### Density and formation energy for a set of crystals of space group P2/m

For 8 crystals of space group P2/m I calculated the density and formation energy with PBEsol, running the calculations in VASP 6.6.1. The table lists the results. The mean atomic mass follows from the chemical formula alone, so it is not a computed result.

```json
[
  {"crystal": "Au2PdPt", "density (g/cm³)": 18.3, "mean atomic mass (u)": 174, "formation energy (eV/atom)": -0.020},
  {"crystal": "VMoTe4", "density (g/cm³)": 7.3, "mean atomic mass (u)": 110, "formation energy (eV/atom)": -0.211},
  {"crystal": "La4Te3O3", "density (g/cm³)": 6.6, "mean atomic mass (u)": 99, "formation energy (eV/atom)": -2.225},
  {"crystal": "TaNb7P8", "density (g/cm³)": 7.0, "mean atomic mass (u)": 67, "formation energy (eV/atom)": -0.673},
  {"crystal": "AlCd2AgO4", "density (g/cm³)": 7.4, "mean atomic mass (u)": 53, "formation energy (eV/atom)": -1.341},
  {"crystal": "Al6Cu2Rh", "density (g/cm³)": 4.5, "mean atomic mass (u)": 44, "formation energy (eV/atom)": -0.259},
  {"crystal": "Y3Sc2GaN6", "density (g/cm³)": 5.5, "mean atomic mass (u)": 43, "formation energy (eV/atom)": -1.535},
  {"crystal": "Y4Sc3GaN8", "density (g/cm³)": 5.6, "mean atomic mass (u)": 42, "formation energy (eV/atom)": -1.671}
]
```

Most crystals with a higher density also come out with a higher mean atomic mass. AlCd2AgO4 has a higher density than La4Te3O3 (7.4 g/cm³ against 6.6 g/cm³), yet its mean atomic mass is lower (53 u against 99 u). Although its atoms are heavier, La4Te3O3 is less dense than AlCd2AgO4. Its volume per atom is 24.9 Å³, compared with 11.9 Å³ for AlCd2AgO4. Density is the mean atomic mass over the volume per atom, so the larger volume accounts for the difference. The density ranges from 4.5 g/cm³ for Al6Cu2Rh up to 18.3 g/cm³ for Au2PdPt.